Crystals of space group P6_3/mmc compared by minimum direct gaps

I calculated the minimum direct gaps for 10 crystals of space group P6_3/mmc with HSE06, using VASP, and put the results in the table below. For the geometries, I used structures that had already been relaxed with PBE, a different method. Mean atomic mass is just worked out from the formula, so it isn't a computed result like the other columns.

```
crystal  mean atomic mass (u)  minimum direct gap (eV)
Na3Sb                   47.68                     0.99
SnO2                    50.24                     3.16
C                       12.01                     6.32
CsLiTe2                 98.76                     0.78
CdSe                    95.69                     1.33
SiO2                    20.03                     7.11
CsMnI3                 113.71                     4.01
AlN                     20.49                     4.56
GeO2                    34.88                     4.55
Si                      28.09                     1.68
```

SiO2 has the largest minimum direct gap in the table (7.11 eV), and CsLiTe2 has the smallest minimum direct gap (0.78 eV). As a rule, a higher mean atomic mass goes along with a smaller minimum direct gap in this table, though it doesn't hold for every pair. CsMnI3 doesn't fit that tendency. Its mean atomic mass is higher than that of Na3Sb (113.71 u against 47.68 u), yet its minimum direct gap is larger (4.01 eV against 0.99 eV). The 3 crystals that contain oxygen have a mean minimum direct gap of 4.94 eV. The rest come to 2.81 eV.